# Calculated mean nearest-neighbour distance, density of states near the Fermi level and density of crystals of space group R3m that contain nitrogen

Using r2SCAN+rVV10 in VASP, the mean nearest-neighbour distance, density of states near the Fermi level and density were calculated for 9 crystals of space group R3m that contain nitrogen, and these values make up the table below. The column for mean atomic mass follows from the formula alone and is therefore not a calculated result.

```
crystal	mean nearest-neighbour distance (Å)	DOS within 0.2 eV of the Fermi level (states/eV per atom)	mean atomic mass (u)	density (g/cm³)
Hf3N2	2.24	0.518	112.7	13.635
ZrTaCN	2.23	0.289	74.5	10.640
Mo3N2	2.15	0.539	63.2	9.387
Zr3N2	2.27	0.688	60.3	6.907
In2B3As4N	2.15	0.183	57.6	5.913
Ge3N2	2.11	0.228	49.2	5.995
AlGaAsN	2.03	0.209	46.4	4.613
ZrCrCN	2.18	0.248	42.3	6.464
BSbN2	1.73	0.211	40.1	6.334
```

Of all the crystals in the table, Zr3N2 has the largest mean nearest-neighbour distance at 2.27 Å, while BSbN2 has the smallest mean nearest-neighbour distance at 1.73 Å. Crystals with a higher density of states near the Fermi level tend to have a larger mean nearest-neighbour distance as well, although this is a general tendency and not a strict rule. One exception can be seen when comparing Mo3N2 with ZrTaCN. Although Mo3N2 has the higher density of states near the Fermi level (0.539 states/eV per atom against 0.289 states/eV per atom), its mean nearest-neighbour distance of 2.15 Å is smaller than that of ZrTaCN, which is 2.23 Å.